Values of bulk modulus and Debye temperature calculated for crystals that contain strontium

We calculated the bulk modulus and Debye temperature of 16 crystals that contain strontium with CHGNet 0.3.0 in the chgnet package and list the results below.

| crystal | structure | bulk modulus (GPa) | elastic Debye temperature (K) |
|---|---|---|---|
| Sr2VAlO6 | Fm-3m | 156 | 565.7 |
| Sr2ScVO6 | I4/m | 143 | 536.4 |
| SrCaAl2O6 | P4/mmm | 133 | 517.5 |
| Sr2ZrMnO6 | P4/mmm | 134 | 493.9 |
| Sr2VGaO6 | Fm-3m | 139 | 492.9 |
| Sr2MnSnO6 | P4/mmm | 124 | 470.5 |
| Sr3Zr2HfO9 | P4/mmm | 159 | 466.9 |
| Sr2HfMnO6 | P4/mmm | 133 | 463.5 |
| BaSrHf2O6 | P4/mmm | 157 | 435.9 |
| Sr3HfVO7 | I4mm | 126 | 432.9 |
| Sr3FeTeO7 | I4mm | 90 | 381.6 |
| Sr3CoIrO6 | R-3c | 90 | 296.1 |
| Sr2MnPbO6 | P-3m1 | 52 | 202.5 |
| Sr3PbO | Pm-3m | 51 | 186.1 |
| Sr3BiAs | Pm-3m | 27 | 145.1 |
| Sr3BiP | Pm-3m | 28 | 135.1 |

Crystals with a higher bulk modulus tend to have a higher Debye temperature as well. Compared with SrCaAl2O6, BaSrHf2O6 has a higher bulk modulus (157 GPa against 133 GPa) but a lower Debye temperature (435.9 K against 517.5 K), contrary to the trend. The Debye temperature ranges from 135.1 K for Sr3BiP to 565.7 K for Sr2VAlO6. Splitting the table into the 4 crystals that contain vanadium and the rest gives a mean Debye temperature of 507.0 K for the first group and 349.6 K for the second.